**Table of energy of the first bright exciton and refractive index at 589 nm with excitons: crystals of three elements**

Below are energy of the first bright exciton and refractive index at 589 nm with excitons for 10 crystals of three elements. The values come from G0W0+BSE calculations run in VASP. Structures come from an earlier relaxation with HSE06. No calculation went into the mean atomic mass. It is taken from the formula.

```
crystal  structure  mean atomic mass (u)  first bright exciton (eV)  refractive index at 589 nm, with excitons
Li2SnF6       P321                  27.4                        8.2                                       1.42
SiGeO4      P222_1                  27.5                        6.4                                       1.57
SiGeO4         I-4                  27.5                        6.3                                       1.57
NbAlO4        C2/m                  30.6                        5.5                                       1.98
LiNbO3         R3c                  29.6                        5.2                                       2.27
Zr3TiO8      I-42m                  37.5                        5.0                                       2.31
NbInO4        P2/c                  45.3                        4.8                                       2.18
PbTiO3        P4mm                  60.6                        4.7                                       2.36
ScAgO2        R-3m                  46.2                        3.8                                       2.48
ScBN2          R3m                  20.9                        3.6                                       2.77
```

Of all entries, Li2SnF6 shows the highest energy of the first bright exciton (8.2 eV) and ScBN2 the lowest (3.6 eV). The table shows a tendency: a higher refractive index at 589 nm with excitons goes mostly with a lower energy of the first bright exciton. LiNbO3 and NbInO4 go against this. LiNbO3 has the higher refractive index at 589 nm with excitons (2.27 against 2.18), yet its energy of the first bright exciton is higher: 5.2 eV against 4.8 eV.